Results for crystals that contain selenium: maximum atomic spin moments

The table lists the maximum atomic spin moments of 7 crystals that contain selenium, which we calculate with PBEsol in GPAW. A relaxation with PBE precedes these calculations and fixes the structures. The mean atomic mass does not come from the calculations. It follows from the formula.

| crystal | structure | max. spin moment of an atom (μB) | mean atomic mass (u) |
|---|---|---|---|
| TaVSe5 | I4mm | 0.6 | 90 |
| ZnFe2Se4 | spinel | 1.0 | 70 |
| TaVSe4 | Cmmm | 1.6 | 91 |
| Na2NiH4Se2O10 | P-1 | 1.6 | 22 |
| BaSrFeBiSe6 | F-43m | 2.5 | 96 |
| NaCrSe2 | C2/m | 2.7 | 58 |
| Mn2ZnCdSe4 | Pm | 4.2 | 75 |

In this table the mean atomic mass and the maximum atomic spin moment show no clear relation. The maximum atomic spin moment is largest for Mn2ZnCdSe4, at 4.2 μB, and smallest for TaVSe5, at 0.6 μB. Calculations of this kind leave open whether each crystal can actually be made, and some of the crystals exist only on paper.